## Elastic constants C44 in crystals that contain gold

Calculations with MACE-MPA-0 in MACE gave the elastic constants C44 of 20 crystals that contain gold. The table shows the results. Unlike the other columns, the mean atomic mass is not computed. It is fixed by the formula.

\begin{tabular}{lrrr}
\hline
crystal & structure & mean atomic mass (u) & C44 (GPa) \\
\hline
Ni4CuAuSn2 & R-3m & 91.59 & 27.66 \\
Zn3Au & Cu3Au type & 98.28 & 18.07 \\
Mn6AlAuC2 & P4/mmm & 57.76 & 82.17 \\
NaAu3Se2 & P-3m1 & 128.64 & 8.35 \\
NiAuPb4 & I422 & 180.74 & 11.98 \\
InAu2BiO4 & P-3m1 & 97.72 & 21.29 \\
Na5Au3O4 & I4/mmm & 64.15 & 20.91 \\
InNi2Au & F-43m & 107.29 & 45.41 \\
AlNi2Au & F-43m & 85.33 & 76.69 \\
AuPd2Sn & P-6m2 & 132.13 & 49.35 \\
BaAuBi & P6\_3/mmc & 181.09 & 19.71 \\
LuAuSn & half-Heusler & 163.55 & 45.68 \\
Ga2Au & antifluorite & 112.14 & 18.80 \\
Au6PdPt & P4/mmm & 185.41 & 45.40 \\
LuAuO2 & P6\_3/mmc & 100.98 & 22.13 \\
NiAuSnSb & P3m1 & 124.03 & 34.65 \\
AgAuPdSn & R-3m & 132.49 & 6.70 \\
CuAu & P4/mmm & 130.26 & 65.02 \\
Zn8AgAu7 & Pm-3m & 125.61 & 42.01 \\
AgAu2Sn & P-6m2 & 155.13 & 20.15 \\
\hline
\end{tabular}

The elastic constant C44 and the mean atomic mass appear unrelated in this table. The elastic constant C44 of InNi2Au (45.41 GPa) is close to that of LuAuSn (45.68 GPa). The mean atomic mass is not. It is 107.29 u for InNi2Au and 163.55 u for LuAuSn. Of all crystals here, Mn6AlAuC2 has the highest elastic constant C44, with 82.17 GPa. At the other end is AgAuPdSn, with 6.70 GPa. Whether every crystal here can be made is not shown by these calculations. Some have only been described on paper.